The table lists the density of states near the Fermi level, formation energy and volume per atom of 8 crystals that contain silicon, calculated with PBEsol in VASP 6.6.1. The mean atomic mass requires no calculation of the crystal. It follows from the formula alone.

```
crystal             DOS within 0.2 eV of the Fermi level (states/eV per atom)  mean atomic mass (u)  formation energy (eV/atom)  volume per atom (Å³)
Ni3PtSi4 (R3)                                                            0.38                 60.44                       -0.46                12.025
NiPtIr2Si4 (Amm2)                                                        0.28                 93.82                       -0.62                13.137
CaAg2SiO4 (I-42m)                                                        0.03                 43.49                       -1.84                13.206
ZrNi3Si3Ge (Pm)                                                          0.38                 53.02                       -0.50                13.896
TiMoSi2 (Pmm2)                                                           0.46                 50.00                       -0.47                14.299
Ta2Si (CdI2 type)                                                        0.42                129.99                       -0.02                17.175
Si4Ge3Sn (P3m1)                                                          0.09                 56.12                        0.07                22.550
SiPb (zinc blende)                                                       0.10                117.64                        0.46                29.632
```

The formation energy ranges from -1.84 eV/atom for CaAg2SiO4 to 0.46 eV/atom for SiPb. A higher formation energy is, for the most part, accompanied by a larger volume per atom. Ni3PtSi4 and CaAg2SiO4 depart from this pattern. The formation energy is higher for Ni3PtSi4 (-0.46 eV/atom) than for CaAg2SiO4 (-1.84 eV/atom), yet the volume per atom of Ni3PtSi4, at 12.025 Å³, is smaller than the 13.206 Å³ found for CaAg2SiO4.